## Elastic constant C33 and longitudinal speed of sound of crystals that contain thorium

15 crystals that contain thorium with their elastic constant C33 and longitudinal speed of sound, calculated with PBEsol in the unnamed plane-wave code.

```json
[
  {"crystal": "ThIn4C4", "structure": "I4/m", "C33 (GPa)": 298.1, "longitudinal speed of sound (km/s)": 4.84},
  {"crystal": "ThSb2", "structure": "P4/nmm", "C33 (GPa)": 108.3, "longitudinal speed of sound (km/s)": 3.67},
  {"crystal": "ThLaIr6B4", "structure": "P6/mmm", "C33 (GPa)": 288.4, "longitudinal speed of sound (km/s)": 5.14},
  {"crystal": "Th2PIO2", "structure": "P4mm", "C33 (GPa)": 49.7, "longitudinal speed of sound (km/s)": 3.52},
  {"crystal": "Th2Cu", "structure": "I4/mcm", "C33 (GPa)": 116.0, "longitudinal speed of sound (km/s)": 3.26},
  {"crystal": "ThInTe", "structure": "P4/nmm", "C33 (GPa)": 91.5, "longitudinal speed of sound (km/s)": 3.64},
  {"crystal": "Th3Al2", "structure": "P4/mbm", "C33 (GPa)": 83.6, "longitudinal speed of sound (km/s)": 3.57},
  {"crystal": "ThGaSi", "structure": "I-4m2", "C33 (GPa)": 157.3, "longitudinal speed of sound (km/s)": 4.50},
  {"crystal": "ThB2C", "structure": "R-3m", "C33 (GPa)": 346.3, "longitudinal speed of sound (km/s)": 6.32},
  {"crystal": "Th2BiN2", "structure": "I4/mmm", "C33 (GPa)": 94.2, "longitudinal speed of sound (km/s)": 3.55},
  {"crystal": "Th3Pb2", "structure": "P4/mbm", "C33 (GPa)": 108.8, "longitudinal speed of sound (km/s)": 3.30},
  {"crystal": "ThCu2Si2", "structure": "P4/nmm", "C33 (GPa)": 192.9, "longitudinal speed of sound (km/s)": 5.24},
  {"crystal": "ThRb2F6", "structure": "P-62m", "C33 (GPa)": 122.0, "longitudinal speed of sound (km/s)": 3.56},
  {"crystal": "ThAl4C4", "structure": "I4/m", "C33 (GPa)": 384.0, "longitudinal speed of sound (km/s)": 7.32},
  {"crystal": "ThSiO4", "structure": "I4_1/amd", "C33 (GPa)": 390.5, "longitudinal speed of sound (km/s)": 6.17}
]
```

ThAl4C4 has the highest longitudinal speed of sound (7.32 km/s), and Th2Cu has the lowest longitudinal speed of sound (3.26 km/s). Crystals with a higher elastic constant C33 mostly have a higher longitudinal speed of sound. Th2Cu and Th3Al2 go against this. Th2Cu has the higher elastic constant C33 (116.0 GPa against 83.6 GPa) but a lower longitudinal speed of sound (3.26 km/s against 3.57 km/s). The 3 crystals that contain carbon have a mean longitudinal speed of sound of 6.16 km/s, the others 4.09 km/s.